This table collects calculated formation energy, band gap and lattice parameter a for 7 crystals of space group P3m1 that contain arsenic, obtained with vdW-DF-C09 in SIESTA.

| crystal | formation energy (eV/atom) | band gap (eV) | a (Å) |
|---|---|---|---|
| Ga6AsP5 | -0.3518 | 0.98 | 3.89 |
| Ga2In4Sb5As | -0.0661 | 0.00 | 4.48 |
| AlGa2SbAs2 | -0.2347 | 0.00 | 4.16 |
| Al6AsP5 | -0.5711 | 1.62 | 3.91 |
| Al3As2P | -0.5173 | 1.40 | 4.00 |
| In6AsP5 | -0.1626 | 0.27 | 4.20 |
| Ga2InSbAs2 | -0.1406 | 0.00 | 4.24 |

The formation energy generally runs against the band gap: a larger band gap mostly comes with a lower formation energy. The tendency does not hold for In6AsP5 and AlGa2SbAs2. With 0.27 eV against 0.00 eV, In6AsP5 leads in band gap, while its formation energy of -0.1626 eV/atom is higher than the -0.2347 eV/atom of AlGa2SbAs2. A mean band gap of 1.07 eV holds for the 4 crystals that contain phosphorus, and a mean of 0.00 eV for all others.